Calculated volume per atom and density for crystals of four elements

Listed here are 6 crystals of four elements together with their volume per atom and density. The values were computed with PBE in VASP. Unlike the other columns, the mean atomic mass was not calculated but derived from the formula.

```
crystal      structure  mean atomic mass (u)  volume per atom (Å³)  density (g/cm³)
CeFeIrP2         I-4m2                  90.0                 16.02            9.334
CeRuPO          P4/nmm                  72.0                 16.17            7.396
AlCo2Ag2Sb        P3m1                  80.4                 16.60            8.039
GaCuAsBr    I2_12_12_1                  72.0                 24.76            4.829
AlGaInSb3         Imm2                  96.1                 32.20            4.957
Cs2La2Sb2O        Imm2                 114.7                 35.95            5.300
```

- As a tendency, the crystals whose volume per atom is larger show a lower density.
- An exception is found in Cs2La2Sb2O and GaCuAsBr: the volume per atom of Cs2La2Sb2O is larger (35.95 Å³ against 24.76 Å³), but its density of 5.300 g/cm³ is higher than the 4.829 g/cm³ of GaCuAsBr.
- That Cs2La2Sb2O is denser than GaCuAsBr, while having the larger volume per atom, is explained by the masses of its atoms. They average 114.7 u, compared with 72.0 u in GaCuAsBr, and this outweighs the difference in volume.
- The 3 crystals that contain antimony have a mean volume per atom of 28.25 Å³. The others have a mean of 18.98 Å³.
- Although CeFeIrP2 and CeRuPO are close in volume per atom, at 16.02 Å³ and 16.17 Å³, their density is 9.334 g/cm³ and 7.396 g/cm³ respectively.